Results for point defects in crystals that contain oxygen: gap between filled and empty levels, outward shift of the neighbours, defect formation energy and maximum shift of a host atom

Calculated gap between filled and empty levels, outward shift of the neighbours, defect formation energy and maximum shift of a host atom for 6 point defects in crystals that contain oxygen are given in the table. The calculations used PBE as implemented in VASP.

| crystal | crystal structure | defect | gap between filled and empty levels (eV) | mean outward shift of neighbours (Å) | defect formation energy (eV) | max. shift of a host atom (Å) |
|---|---|---|---|---|---|---|
| Mg2SiGeO6 | R3 | Mg vacancy (site 2 of 2), cell of 39 atoms | 0.00 | 0.1 | 8.327 | 0.13 |
| SiGeO4 | I-4 | Ge-on-Si antisite, cell of 30 atoms | 4.31 | 0.1 | 3.520 | 0.15 |
| Cd2Sn3O8 | C2/m | Cd vacancy, cell of 25 atoms | 0.00 | 0.1 | 5.679 | 0.18 |
| Mg2Sn3O8 | P6_3mc | Mg vacancy (4-fold site), cell of 25 atoms | 0.12 | 0.2 | 8.331 | 0.20 |
| GaInO3 | R-3 | Ga vacancy, cell of 39 atoms | 0.00 | 0.2 | 9.027 | 0.31 |
| CaMn2O4 | C2/c | Mn-on-Ca antisite, cell of 28 atoms | 1.13 | 0.0 | 4.251 | 0.39 |

The defect formation energy and the gap between filled and empty levels broadly move in opposite directions. Crystals with a higher defect formation energy mostly have a smaller gap between filled and empty levels. This does not hold for the Mg vacancy in Mg2Sn3O8 and the Cd vacancy in Cd2Sn3O8. Although the defect formation energy of the Mg vacancy in Mg2Sn3O8 is higher (8.331 eV compared with 5.679 eV), its gap between filled and empty levels is larger (0.12 eV compared with 0.00 eV).